We compute the outward shift of the neighbours and defect formation energy of 8 point defects in crystals that contain niobium with PBE, using CP2K, and collect the results in the table.

| crystal | crystal structure | defect | mean outward shift of neighbours (Å) | defect formation energy (eV) |
|---|---|---|---|---|
| TaNbO5 | Amm2 | O vacancy (next to 1 Nb and 1 Ta), +2.4% biaxial strain in the (001) plane, cell of 27 atoms | 0.390 | 5.48 |
| NbCr2 | cubic Laves | Nb vacancy, cell of 23 atoms | −0.041 | 4.15 |
| NbW2CN2 | P3m1 | W vacancy (next to 3 C and 3 N), cell of 23 atoms | 0.066 | 2.70 |
| NbWS4 | – | S vacancy (next to 2 Nb and 1 W), sheet, cell of 35 atoms | 0.146 | 2.69 |
| NbRe3Te4S4 | R3m | Te vacancy (next to 3 Re), cell of 23 atoms | 0.023 | 2.59 |
| TiNb2Al9 | C2/m | Nb vacancy, cell of 35 atoms | −0.028 | 2.54 |
| Ti3NbSi4 | Pmmm | Si vacancy (site 2 of 2), −1.2% biaxial strain in the (001) plane, cell of 31 atoms | −0.030 | 1.88 |
| NbS2 | – | S-on-Nb antisite, sheet, cell of 36 atoms | 0.121 | 1.14 |

Across the table, the outward shift of the neighbours gives no clear guide to the defect formation energy. The outward shift of the neighbours reaches its maximum for the O vacancy in TaNbO5 (0.390 Å) and its minimum for the Nb vacancy in NbCr2 (−0.041 Å).

The defects are neutral, and their energies refer to atoms exchanged with the pure elements.